## Data on electron affinity, ionisation energy and minimum direct gap for films that contain silicon

For 17 films that contain silicon, the table reports electron affinity, ionisation energy and minimum direct gap. All entries come from PBE calculations run in SIESTA. Structures used here were relaxed beforehand with PBEsol.

| crystal | crystal structure | film | electron affinity (eV) | ionisation energy (eV) | minimum direct gap (eV) |
|---|---|---|---|---|---|
| SrCaSi(001) | Pnma | 9.0 Å | 0.957 | 1.6 | 0.6 |
| SiC(10-10) | wurtzite | 13.3 Å, H-capped | 2.321 | 4.9 | 2.9 |
| ZrSiC2(11-20) | R3m | 6.6 Å | 2.532 | 3.3 | 0.9 |
| SiGeSn(11-20) | P3m1 | 4.2 Å, H-capped | 2.930 | 4.9 | 2.1 |
| Mg6SiGe2(001) | Immm | 13.5 Å | 3.116 | 3.6 | 0.5 |
| Si2GeSn(11-20) | P3m1 | 6.1 Å, H-capped | 3.148 | 5.0 | 2.5 |
| TiSiC2(11-20) | R3m | 6.3 Å | 3.187 | 3.9 | 0.9 |
| Si2Sn(11-20) | P3m1 | 6.2 Å, H-capped | 3.220 | 4.7 | 1.5 |
| Si3Ge2(100) | C2/m | 9.8 Å, H-capped | 3.288 | 4.4 | 1.1 |
| SiGe2Sn(11-20) | R3m | 8.2 Å, H-capped | 3.298 | 4.5 | 1.3 |
| Mg2SiSnN4(100) | I-4 | 4.7 Å | 3.339 | 4.2 | 1.0 |
| Si3GeSn2(100) | Imm2 | 8.2 Å, H-capped | 3.521 | 4.5 | 0.9 |
| CdSiTeC(11-20) | P3m1 | 3.9 Å | 3.535 | 5.1 | 1.6 |
| Si5C(100) | I-4m2 | 7.1 Å, H-capped | 3.927 | 4.1 | 0.2 |
| ZnSiAs2(110) | I-42d | 4.0 Å | 4.202 | 5.4 | 1.2 |
| Si5Ge4C(100) | Imm2 | 3.7 Å | 4.209 | 4.9 | 1.0 |
| SnSiO4(010) | Cmmm | 12.9 Å | 5.742 | 7.2 | 1.5 |

Sorting by minimum direct gap shows a tendency: the larger the minimum direct gap, the higher the ionisation energy, with some departures. For SiC(10-10) (minimum direct gap 2.9 eV, ionisation energy 4.9 eV) and SnSiO4(010) (minimum direct gap 1.5 eV, ionisation energy 7.2 eV), the tendency fails: the larger minimum direct gap belongs to SiC(10-10), yet its ionisation energy is lower. Also against the trend: SiGeSn(11-20) has a larger minimum direct gap than ZnSiAs2(110) (2.1 eV vs. 1.2 eV) but a lower ionisation energy (4.9 eV vs. 5.4 eV). SnSiO4(010) has the highest ionisation energy in the table, at 7.2 eV, and SrCaSi(001) the lowest, at 1.6 eV.